### Results for crystals that contain titanium: mean nearest-neighbour distance and formation energy

Listed below are 11 crystals that contain titanium together with their mean nearest-neighbour distance and formation energy, as calculated with PBEsol using Quantum ESPRESSO 7.5.

| crystal | structure | mean nearest-neighbour distance (Å) | formation energy (eV/atom) |
|---|---|---|---|
| Ti3SnO8 | P3m1 | 1.8064 | -2.60 |
| HfTi4N5 | C2/m | 2.0840 | -1.94 |
| Ti2SnPb3O9 | P4/mmm | 2.1227 | -2.04 |
| HfTiN2 | P2/m | 2.1467 | -1.93 |
| Ti3NbC4 | Pm-3m | 2.1684 | -0.88 |
| Hf5TiC6 | C2/m | 2.2585 | -0.98 |
| LaTiS2N | I2_12_12_1 | 2.3060 | -1.70 |
| TiFeCo2 | Heusler | 2.4846 | -0.21 |
| TiTaV2Si8 | C222 | 2.4888 | -0.57 |
| Ti4Si7Ge | C2 | 2.5237 | -0.64 |
| Ti2TaSi6 | C222 | 2.5510 | -0.65 |

In general, a higher formation energy goes with a larger mean nearest-neighbour distance, although the trend is not strict. The comparison of TiFeCo2 with Ti2TaSi6 departs from the trend: the formation energy is -0.21 eV/atom for TiFeCo2 and -0.65 eV/atom for Ti2TaSi6, but the mean nearest-neighbour distance is 2.4846 Å and 2.5510 Å, so TiFeCo2 has the smaller value. Splitting the table by whether the crystals contain silicon gives a mean formation energy of -0.62 eV/atom for those 3 and -1.53 eV/atom for the rest. The highest formation energy in the table belongs to TiFeCo2 (-0.21 eV/atom), the lowest to Ti3SnO8 (-2.60 eV/atom).